Table of Young's modulus and Poisson's ratio for crystals that contain lutetium

Using UPET and PET-OMAD-S, we calculated the Young's modulus and Poisson's ratio of 9 crystals that contain lutetium, and the table that follows lists them for each crystal.

| crystal | Young's modulus (GPa) | Poisson's ratio |
|---|---|---|
| LuVO4 (I4_1/amd) | 127.3 | 0.31 |
| Lu4Sb2AsP (P2/m) | 56.1 | 0.34 |
| LuBi2ClO4 (P4/mmm) | 114.3 | 0.23 |
| LuYTl6 (P4/mmm) | 42.6 | 0.36 |
| LuAu (CsCl type) | 92.1 | 0.34 |
| LuAl2 (cubic Laves) | 141.5 | 0.22 |
| LuCo3B2 (P6/mmm) | 296.8 | 0.27 |
| LuIn3 (Cu3Au type) | 53.3 | 0.36 |
| LuOF (R-3m) | 237.3 | 0.20 |

On the whole, the Poisson's ratio falls as the Young's modulus rises: where the Young's modulus is higher, the Poisson's ratio is usually lower. Contrary to this tendency, LuCo3B2 has a higher Young's modulus than LuAl2 (296.8 GPa against 141.5 GPa), while its Poisson's ratio is higher (0.27 against 0.22).